### Electron affinity and band gap in films with (11-20) faces

The table below lists the electron affinity and band gap of 10 films with (11-20) faces, all of which I calculated with PBEsol in VASP 6.6.1. The structures used here had been relaxed beforehand with PBE, not with the method of the calculations themselves.

```
crystal	crystal structure	film	electron affinity (eV)	band gap (eV)
AlInS3(11-20)	R3c	9.5 Å	4.879	1.304
LiGaSe2(11-20)	R3m	16.2 Å	4.867	0.621
AlInAsP(11-20)	R3m	6.2 Å	4.807	0.493
CdHgTeS(11-20)	R3m	8.9 Å	4.509	0.947
SiC(11-20)	P-6m2	10.8 Å	4.449	0.635
Ga2PN(11-20)	P3m1	7.1 Å	4.375	1.004
SnPbSeS(11-20)	R3m	8.5 Å	3.557	1.012
BN(11-20)	wurtzite	10.2 Å	2.793	3.957
YAlN2(11-20)	R3m	6.8 Å	2.173	1.407
LuF3(11-20)	P-3m1	7.7 Å	2.114	6.641
```

I see a general tendency for the band gap to be smaller in crystals whose electron affinity is larger. The band gap of AlInS3(11-20) is larger than that of SiC(11-20) (1.304 eV against 0.635 eV), even though AlInS3(11-20) has the larger electron affinity (4.879 eV against 4.449 eV). Of the crystals listed, AlInS3(11-20) has the largest electron affinity, 4.879 eV, and LuF3(11-20) the smallest, 2.114 eV. Taking only the 3 crystals that contain nitrogen, I get a mean electron affinity of 3.114 eV. For the rest the mean is 4.169 eV.